Refractive index, band gap and birefringence of crystals that contain potassium

What follows are calculated refractive index, band gap and birefringence for 6 crystals that contain potassium. I did the calculations in VASP at the PBE level.

| crystal | long-wavelength refractive index | band gap (eV) | birefringence, extraordinary less ordinary index |
|---|---|---|---|
| KLaHfTiO6 (F-43m) | 2.367 | 2.4 | 0.0000 |
| K3CrAgSeO8 (P3m1) | 1.808 | 2.4 | -0.0500 |
| RbKZn2F6 (Fm-3m) | 1.554 | 3.6 | 0.0000 |
| KCaCO3F (P-6m2) | 1.547 | 4.3 | -0.1280 |
| KCl (rock salt) | 1.512 | 5.0 | 0.0000 |
| KNaF2 (R-3m) | 1.392 | 5.9 | 0.0025 |

I see a general trend: a higher refractive index usually comes with a smaller band gap. Among the 3 crystals that contain oxygen, the mean band gap is 3.0 eV, compared with 4.8 eV for the remaining ones.